In this example we computed the defect formation energy, maximum shift of a host atom and outward shift of the neighbours of 10 selenium vacancies. Every calculation used PET-OMat-S and was run in UPET 0.3.1.

```
crystal	crystal structure	defect	defect formation energy (eV)	max. shift of a host atom (Å)	mean outward shift of neighbours (Å)
Zn2InCuSe4	I-42m	Se vacancy, cell of 31 atoms	2.4	0.8	0.01
Cd2HgTe2Se	P3m1	Se vacancy, cell of 23 atoms	2.4	0.8	-0.04
Zn4CdSe5	R3m	Se vacancy (site 3 of 5), cell of 29 atoms	3.6	0.7	-0.22
Cd2SeS	R3m	Se vacancy (site 1 of 2), cell of 31 atoms	2.7	0.7	-0.29
ZrSnSe4	Imma	Se vacancy (next to 2 Sn and 1 Zr), cell of 23 atoms	0.7	0.5	0.29
IrTeSe	R3	Se vacancy (site 2 of 2), cell of 23 atoms	1.3	0.4	0.02
PbBi2Se4	–	Se vacancy (3-fold site), sheet, cell of 27 atoms	1.7	0.2	-0.03
ZrSeO	P4/nmm	Se vacancy, cell of 23 atoms	2.6	0.1	-0.04
BeSe	zinc blende	Se vacancy, cell of 53 atoms	4.8	0.1	-0.12
PtSeS	–	Se vacancy, sheet, cell of 35 atoms	1.7	0.1	-0.03
```

We looked for a trend between the maximum shift of a host atom and the outward shift of the neighbours and did not find one in this table. Each defect was neutral, and each defect energy was taken relative to the pure elements with which atoms were exchanged.